# Results for point defects in crystals that contain molybdenum: change in volume per atom and maximum gap near the Fermi level

The change in volume per atom and maximum gap near the Fermi level in the following table are calculated values. They were obtained with LDA in CP2K for 10 point defects in crystals that contain molybdenum.

```
crystal    crystal structure                      defect  change in volume (%)  max. gap near the Fermi level (eV)
Mo2Te3Se                P3m1  As-doped, cell of 24 atoms                  -2.5                                0.32
Mo4Te6SeS                 Pm                    8.33% Sb                  -1.8                                0.26
MoTeSe                 P-6m2  As-doped, cell of 24 atoms                  -1.6                                0.28
MoTeS                     Cm   V-doped, cell of 27 atoms                  -1.5                                0.54
MoSeS                  P-6m2                     12.5% P                  -1.2                                0.41
Mo2TeSe2S               P3m1                    12.5% Cl                  -0.5                                0.32
Mo4Te5S3                  Pm  As-doped, cell of 24 atoms                  -0.5                                0.34
MoSe2               P6_3/mmc  Br-doped, cell of 24 atoms                  -0.4                                0.52
MoS2                     R3m                    3.12% As                  -0.3                                0.64
Mo3SeS5                   Cm                      20% Cl                   0.8                                0.47
```

With 0.8 %, the change in volume per atom of Mo3SeS5 with 20% Cl is the largest in this table. The change in volume per atom of As-doped Mo2Te3Se, -2.5 %, is the smallest. As a tendency, a crystal with a larger maximum gap near the Fermi level also has a larger change in volume per atom. V-doped MoTeS and Mo2TeSe2S with 12.5% Cl go against this tendency. The maximum gap near the Fermi level is 0.54 eV for V-doped MoTeS and 0.32 eV for Mo2TeSe2S with 12.5% Cl, so it is larger for V-doped MoTeS, but the change in volume per atom of V-doped MoTeS is smaller: -1.5 % compared with -0.5 %. On average, the change in volume per atom is -1.4 % for the 6 crystals that contain tellurium. For the remaining crystals it is -0.3 %.